# Table of substitution energy, change in volume per atom and distance to the site's neighbours for mercury-doped crystals

Calculations with SevenNet-0 in SevenNet gave the substitution energy, change in volume per atom and distance to the site's neighbours listed here for 10 mercury-doped crystals.

```
crystal    crystal structure                                                                defect  substitution energy (eV)  change in volume (%)  mean distance to neighbours (Å)
AlGaInN3                P3m1                                            Hg-doped, cell of 36 atoms                      2.78                  0.21                            2.219
ScZnAlO4                 R3m                                            Hg-doped, cell of 28 atoms                      8.06                  5.28                            2.219
AlBO3                   R-3c                                            Hg-doped, cell of 40 atoms                      7.86                  6.51                            2.267
AlInCdO4                 R3m  Hg-doped, +1.5% biaxial strain in the (0001) plane, cell of 28 atoms                      4.03                  0.65                            2.359
GaAlAs2                   Cm                                            Hg-doped, cell of 36 atoms                      1.02                  1.32                            2.627
Al6GaSbP6                R3m                                            Hg-doped, cell of 42 atoms                      0.88                  0.44                            2.691
TiAl2               I4_1/amd                                            Hg-doped, cell of 24 atoms                      0.75                  1.49                            2.890
Li9Al4                  C2/m                                            Hg-doped, cell of 26 atoms                     -0.35                  1.09                            2.982
Mg5Te3Se2               R-3m                                            Hg-doped, cell of 30 atoms                      1.98                  1.02                            3.001
In                       bcc                                            Hg-doped, cell of 32 atoms                      0.03                 -0.06                            3.239
```

Hg-doped ScZnAlO4 had the highest substitution energy, 8.06 eV, and Hg-doped Li9Al4 the lowest, -0.35 eV. Crystals with a higher substitution energy mostly had a smaller distance to the site's neighbours. A counterexample was Hg-doped Mg5Te3Se2 compared with Hg-doped Al6GaSbP6. Its substitution energy of 1.98 eV exceeded the 0.88 eV of Hg-doped Al6GaSbP6, but its distance to the site's neighbours of 3.001 Å was larger than the 2.691 Å of Hg-doped Al6GaSbP6. Across the table, the 3 crystals that contain oxygen had a mean substitution energy of 6.65 eV, and the others one of 1.01 eV. Energies were computed for neutral defects, with the pure elements as the reference for exchanged atoms.